Listed in the table are the minimum direct gap and elastic constant C13 of 8 crystals of space group P3m1, computed with PBE+D3(BJ) using the VASP 6.6.1 code.

```
crystal   minimum direct gap (eV)  C13 (GPa)
ZnSiN2                       0.73         88
Zn2PI                        0.81          8
ZnSnS3                       0.93          7
LaScTe3                      1.03         20
HfPI                         1.99          8
Zn2BrCl3                     3.21          9
Sr2I3Br                      3.99          9
Ca2BrCl3                     5.28          9
```

If you compare the elastic constant C13 with the minimum direct gap crystal by crystal, no clear trend appears. Taking the mean minimum direct gap of the 3 crystals that contain bromine gives 4.16 eV, and the same mean for all the others gives 1.10 eV.